### A table of shear modulus, formation energy, volume per atom and maximum zone-centre phonon frequency without LO shift for crystals that contain tantalum

This table collects calculated shear modulus, formation energy, volume per atom and maximum zone-centre phonon frequency without LO shift for 10 crystals that contain tantalum, obtained with PET-OMat-S in UPET.

| crystal | structure | shear modulus (GPa) | formation energy (eV/atom) | volume per atom (Å³) | max. phonon at Γ, no LO shift (cm⁻¹) |
|---|---|---|---|---|---|
| LiZrTa | P6_3/mmc | 37 | 0.3050 | 18.0 | 422.57 |
| Ti2Ta2Si3Ge | Pm | 42 | −0.3481 | 15.8 | 392.63 |
| TaNbAsN | Pc | 46 | −0.5274 | 16.5 | 749.09 |
| TiTaIr2 | P4/mmm | 94 | −0.7346 | 15.6 | 285.11 |
| Ti3TaCo8 | R3m | 100 | −0.2909 | 12.3 | 362.46 |
| TaW7 | P2/m | 125 | −0.0437 | 16.4 | 213.08 |
| TaNbCN | P6_3mc | 162 | −0.8210 | 11.4 | 710.83 |
| Ta2WMo3C6 | Cm | 168 | −0.1229 | 10.8 | 678.70 |
| Ta2NbC3 | P-3m1 | 174 | −0.6046 | 11.3 | 622.71 |
| TaNb2CN2 | Amm2 | 197 | −0.9150 | 11.2 | 631.21 |

As a tendency, the volume per atom decreases as the shear modulus increases, so crystals with a higher shear modulus mostly show a smaller volume per atom. The tendency does not hold for TaW7 and TiTaIr2. Although the shear modulus of TaW7 is higher (125 GPa against 94 GPa), its volume per atom is larger (16.4 Å³ against 15.6 Å³). For the 4 crystals that contain carbon, the mean shear modulus comes to 175 GPa. The remaining crystals have a mean of 74 GPa.

The results say nothing about whether each crystal can be made. Some of them have been described only on paper.